# Calculated outward shift of the neighbours and density of states near the Fermi level for point defects in crystals that contain molybdenum

The outward shift of the neighbours and density of states near the Fermi level of 9 point defects in crystals that contain molybdenum are tabulated below. I obtained them from calculations with PBEsol, carried out in the unnamed plane-wave code.

| crystal | crystal structure | defect | mean outward shift of neighbours (Å) | DOS within 0.4 eV of the Fermi level (states/eV per atom) |
|---|---|---|---|---|
| TiMo | Cmmm | Ti-on-Mo antisite, cell of 32 atoms | 0.009 | 1.142 |
| OsMo3 | Pm-3n | Os-on-Mo antisite, cell of 32 atoms | −0.006 | 0.952 |
| TiNb2Mo4 | Fmm2 | Ti vacancy, cell of 27 atoms | −0.012 | 0.844 |
| NbMo2 | CdI2 type | Nb-on-Mo antisite, cell of 27 atoms | 0.021 | 0.570 |
| WMo | C2/m | W-on-Mo antisite (next to 4 Mo and 4 W), cell of 24 atoms | 0.002 | 0.557 |
| NbMoN2 | P-6m2 | N vacancy, cell of 47 atoms | −0.041 | 0.426 |
| ZrHf3WMoN6 | R3 | Mo vacancy, cell of 47 atoms | 0.104 | 0.349 |
| TaW2Mo2C5 | P3m1 | W vacancy (site 1 of 2), cell of 39 atoms | 0.102 | 0.312 |
| MoB2 | P6_3/mmc | B vacancy (site 3 of 3), cell of 47 atoms | −0.076 | 0.293 |

- The density of states near the Fermi level ranges from 0.293 states/eV per atom for the B vacancy in MoB2 to 1.142 states/eV per atom for the Ti-on-Mo antisite in TiMo.
- There is no consistent pattern linking density of states near the Fermi level to outward shift of the neighbours among these entries.
- Mean density of states near the Fermi level: 0.406 states/eV per atom for the 3 crystals that contain tungsten, 0.704 states/eV per atom for the others.